Calculated maximum atomic spin moment and maximum gap near the Fermi level are given here for 11 point defects in crystals that contain fluorine. The method is WC, and the program is SIESTA 5.4.2. Before these calculations, all structures were relaxed with PBEsol.

\begin{tabular}{lrrrr}
\hline
crystal & crystal structure & defect & max. spin moment of an atom (μB) & max. gap near the Fermi level (eV) \\
\hline
K9Te3H2F & P-3m1 & Cl-doped, cell of 30 atoms & 0.2 & 2.065 \\
K2MnF4 & I4/mmm & F vacancy (6-fold site), cell of 27 atoms & 4.8 & 0.734 \\
Li2CrF6 & P4\_2/mnm & Fe-doped, cell of 36 atoms & 3.5 & 1.434 \\
K2PtF6 & P-3m1 & F interstitial, cell of 28 atoms & 0.4 & 2.066 \\
GaF3 & R-3c & F interstitial, cell of 33 atoms & 0.7 & 1.919 \\
MnNiF4 & Cmmm & Ni vacancy, cell of 23 atoms & 4.1 & 0.605 \\
NaMgF3 & Cmcm & 16.7\% Ga & 0.4 & 4.354 \\
LiF & rock salt & Pd-doped, cell of 54 atoms & 0.8 & 2.984 \\
PbF2 & Pnma & 12.5\% In & 0.5 & 2.238 \\
NaLiCr2F8 & Immm & Pb-doped, cell of 36 atoms & 2.8 & 1.200 \\
AlF3 & R-3c & Al interstitial, cell of 33 atoms & 0.3 & 3.892 \\
\hline
\end{tabular}

At 4.354 eV, NaMgF3 with 16.7% Ga has the largest maximum gap near the Fermi level in the table. At the other end stands the Ni vacancy in MnNiF4, with 0.605 eV. In most pairs of crystals, the one with the larger maximum atomic spin moment has the smaller maximum gap near the Fermi level. The tendency fails for Pd-doped LiF and Cl-doped K9Te3H2F. The maximum atomic spin moment is 0.8 μB for Pd-doped LiF and 0.2 μB for Cl-doped K9Te3H2F. The maximum gap near the Fermi level is 2.984 eV for Pd-doped LiF and 2.065 eV for Cl-doped K9Te3H2F, so that of Pd-doped LiF is larger.